**Table of lattice parameters a for crystals of space group R-3m that contain sulfur**

Calculations with rev-vdW-DF2 in Quantum ESPRESSO 7.5 were carried out for 18 crystals of space group R-3m that contain sulfur, and the resulting lattice parameters a are collected in the table. The column with the mean atomic mass is derived from the formula, not from the calculated results.

```
crystal   a (Å)  mean atomic mass (u)
Bi2Te2S   4.277                 141.0
Pb2SeS    4.288                 131.4
InPbS     3.762                 118.0
La2Te2S   4.456                 113.0
Bi2Sb2S3  4.141                 108.2
Bi2S3     4.033                 102.8
GeBi2S4   3.585                  88.4
WS2       3.176                  82.7
TaS2      3.350                  81.7
InS       3.910                  73.4
GeSb2S4   3.481                  63.5
SnS2      3.688                  60.9
NbS2      3.350                  52.3
GaS       3.613                  50.9
TiS2      3.390                  37.3
AlS       3.589                  29.5
AlSiS     3.714                  29.0
BS        3.055                  21.4
```

Lattice parameter a and mean atomic mass follow each other loosely: the crystals with a larger lattice parameter a are mostly those with a higher mean atomic mass. A counterexample is given by AlSiS and WS2. Although AlSiS has the larger lattice parameter a (3.714 Å against 3.176 Å), a lower mean atomic mass is obtained for it (29.0 u against 82.7 u). The mean lattice parameter a is 4.009 Å for the 4 crystals that contain bismuth and 3.630 Å for all others in the table.